Table of density of states near the Fermi level, elastic constant C33 and lattice parameter a for crystals of space group I4/mmm

Below are density of states near the Fermi level, elastic constant C33 and lattice parameter a for 10 crystals of space group I4/mmm. Every value is a calculated result. The calculations used HSE06 and were run in the unnamed plane-wave code.

```
crystal,DOS within 0.2 eV of the Fermi level (states/eV per atom),C33 (GPa),a (Å)
ZrCo2Si2,0.29,369.4,3.71
InNi3,0.48,188.4,3.84
TaPt2,0.29,471.9,3.38
NbAl5Pt2,0.36,242.0,4.08
AlHg2,0.35,65.5,3.21
Hf3C2N,0.16,561.1,3.25
TiCo2Si2,0.35,381.0,3.62
NbPt2,0.35,480.9,3.39
Al4Co2AgRu,0.18,265.8,4.00
Zr3C2N,0.17,530.4,3.29
```

The density of states near the Fermi level and the elastic constant C33 mostly move in opposite directions. Where the density of states near the Fermi level is higher, the elastic constant C33 is usually lower. NbPt2 and Al4Co2AgRu are an example of an exception. Although the density of states near the Fermi level of NbPt2 is higher, at 0.35 states/eV per atom against 0.18 states/eV per atom, its elastic constant C33 is higher, at 480.9 GPa against 265.8 GPa. Another exception is NbAl5Pt2 compared with AlHg2. NbAl5Pt2 has the higher density of states near the Fermi level, at 0.36 states/eV per atom against 0.35 states/eV per atom. Its elastic constant C33 is nonetheless higher, at 242.0 GPa against 65.5 GPa. Consider the 3 crystals that contain aluminium. Their elastic constant C33 averages 191.1 GPa. The remaining crystals average 426.2 GPa. For Hf3C2N, the elastic constant C33 is 561.1 GPa. No other crystal in the table reaches this value. At the other end, AlHg2 has the lowest elastic constant C33, 65.5 GPa.